For 11 films with (11-20) faces, density of states near the Fermi level and work function were calculated with vdW-DF-cx in SIESTA 5.4.2. The table sums up what came out. The crystal structures had been relaxed beforehand with PBEsol.

```
crystal           crystal structure                     film  DOS within 0.2 eV of the Fermi level (states/eV per atom)  work function (eV)
NiPt(11-20)                 WC type                    5.4 Å                                                      1.898                 5.1
TiNiSi4(11-20)                 R-3m                    5.5 Å                                                      0.578                 4.5
GaBSbN(11-20)                  P3m1                    5.2 Å                                                      0.142                 4.5
Ga2BiAs(11-20)                  R3m                    6.4 Å                                                      0.107                 4.4
Ta2AsP(11-20)                     –  10 Å, As at the surface                                                      0.537                 4.2
Al3Ni(11-20)                   R-3m                    8.4 Å                                                      0.406                 4.0
AlCu(11-20)                 WC type                    9.7 Å                                                      0.282                 4.0
InAg(11-20)                 WC type                   11.1 Å                                                      0.375                 3.9
HfWN2(11-20)                  P-6m2                    4.4 Å                                                      0.755                 3.7
TiNb4AlC2(11-20)              P-6m2                    4.6 Å                                                      0.845                 3.4
ZrTiN2(11-20)                 P-6m2                    6.1 Å                                                      0.558                 3.0
```

Of all the crystals listed, NiPt(11-20) has the largest work function (5.1 eV) and ZrTiN2(11-20) the smallest (3.0 eV). We could not find any clear link between density of states near the Fermi level and work function in these results. Crystals that contain nickel (3 of them) average 4.5 eV in work function, compared with 3.9 eV for the remainder.